Computed maximum atomic spin moment and change in volume per atom for boron-doped crystals that contain oxygen

Listed below are the maximum atomic spin moment and change in volume per atom of 7 boron-doped crystals that contain oxygen. All values are calculated, with PBEsol as the method and Quantum ESPRESSO 7.5 as the program.

```
crystal	crystal structure	defect	max. spin moment of an atom (μB)	change in volume (%)
SiCO4	C222_1	B-doped, cell of 24 atoms	0.106	3.31
HfSiO4	F-43m	B-doped, cell of 24 atoms	0.141	-3.68
Hf2GeO6	C222	B-doped, cell of 36 atoms	0.151	-5.17
HfSi2SnO8	I-4m2	B-doped, cell of 36 atoms	0.156	-1.26
SiO2	P3_221	B-doped, cell of 27 atoms	0.162	-3.71
Li2SiO3	Cmc2_1	B-doped, cell of 36 atoms	0.301	-2.47
Na2GeO3	Cmc2_1	B-doped, cell of 36 atoms	0.320	-2.85
```

No clear relation between change in volume per atom and maximum atomic spin moment is apparent in this table. For the 3 entries that contain hafnium, the mean maximum atomic spin moment amounts to 0.149 μB, as against 0.222 μB for the remainder. The largest maximum atomic spin moment in the table belongs to B-doped Na2GeO3 (0.320 μB), the smallest to B-doped SiCO4 (0.106 μB).